Point defects in crystals that contain gallium compared by distance to the site's neighbours, change in volume per atom and maximum gap near the Fermi level

Here are 12 point defects in crystals that contain gallium with their distance to the site's neighbours, change in volume per atom and maximum gap near the Fermi level. Every value comes from a PBEsol calculation in VASP.

| crystal | crystal structure | defect | mean distance to neighbours (Å) | change in volume (%) | max. gap near the Fermi level (eV) |
|---|---|---|---|---|---|
| Ga3AsP2 | Cmc2_1 | 16.7% Zn | 2.3727 | -0.76 | 0.891 |
| Al2GaN3 | Cmc2_1 | Si-doped, cell of 24 atoms | 1.7774 | -0.27 | 3.307 |
| AlGa2SbAs2 | Cm | 25% Ge | 2.4427 | 0.18 | 0.430 |
| Ga2AsP | P3m1 | 11.1% S | 2.4583 | 0.65 | 0.539 |
| Al2GaInN4 | Pm | Ge-doped, cell of 32 atoms | 1.8874 | 0.73 | 1.503 |
| Ga3As2P | Cm | 5.56% Cd | 2.5423 | 1.02 | 0.592 |
| Ga2InAsP2 | Imm2 | Se-doped, cell of 30 atoms | 2.6149 | 1.07 | 0.607 |
| Ga6As5P | P3m1 | In-doped, cell of 36 atoms | 2.5643 | 1.24 | 0.555 |
| GaAl3N4 | Cm | 8.33% Pb, +2.4% biaxial strain in the (001) plane | 2.2247 | 2.07 | 1.646 |
| GaN | wurtzite | S-doped, cell of 36 atoms | 2.2756 | 4.35 | 1.660 |
| GaP | I-4m2 | 25% Sn, +2.4% biaxial strain in the (001) plane | 2.5871 | 5.12 | 0.960 |
| Al3GaB2N6 | P31m | 25% Hg | 2.2091 | 9.03 | 2.166 |

The distance to the site's neighbours spans from Si-doped Al2GaN3, at 1.7774 Å, to Se-doped Ga2InAsP2, at 2.6149 Å. As the distance to the site's neighbours goes up, the maximum gap near the Fermi level mostly goes down. Take Se-doped Ga2InAsP2 and AlGa2SbAs2 with 25% Ge: the distance to the site's neighbours is larger for Se-doped Ga2InAsP2 (2.6149 Å against 2.4427 Å), but the maximum gap near the Fermi level is larger (0.607 eV against 0.430 eV). Compare GaP with 25% Sn with Ga2AsP with 11.1% S as well. The distance to the site's neighbours is larger for GaP with 25% Sn, 2.5871 Å against 2.4583 Å, yet the maximum gap near the Fermi level of GaP with 25% Sn is larger: 0.960 eV against 0.539 eV for Ga2AsP with 11.1% S.